**Computed substitution energy and maximum gap near the Fermi level in point defects in crystals that contain molybdenum**

In this table you will find 9 point defects in crystals that contain molybdenum. I computed their substitution energy and maximum gap near the Fermi level with rev-vdW-DF2, running Quantum ESPRESSO.

```
crystal     crystal structure                                                                defect  substitution energy (eV)  max. gap near the Fermi level (eV)
WMoSe4                  P-6m2                                            In-doped, cell of 24 atoms                       4.3                               0.384
Mo2Se3S                  P3m1                                            Sb-doped, cell of 24 atoms                       1.9                               0.541
Mo4Te5S3                   Pm                                            As-doped, cell of 24 atoms                       1.8                               0.453
MoTeSe                  P-6m2                                            Sb-doped, cell of 24 atoms                       1.0                               0.250
Mo4Te5Se3                  Pm                                            Br-doped, cell of 24 atoms                       0.8                               0.519
WMo3Te5Se3               P3m1                                            As-doped, cell of 36 atoms                       0.6                               0.509
WMo3Se8                  Pmm2                                            Nb-doped, cell of 24 atoms                      -0.5                               0.715
WMoTe3Se                 P3m1                                             V-doped, cell of 24 atoms                      -0.5                               0.415
WMoTe4                  P-6m2  Ta-doped, −1.6% biaxial strain in the (0001) plane, cell of 24 atoms                      -0.7                               0.330
```

I find the highest substitution energy for In-doped WMoSe4, at 4.3 eV, and the lowest for Ta-doped WMoTe4, at -0.7 eV. In this set, the maximum gap near the Fermi level and the substitution energy appear to vary independently of each other. If I average the substitution energy over the 6 crystals that contain tellurium, I get 0.5 eV. For the rest the mean is 1.9 eV. I treat all defects as neutral, with energies referred to atoms exchanged with the pure elements.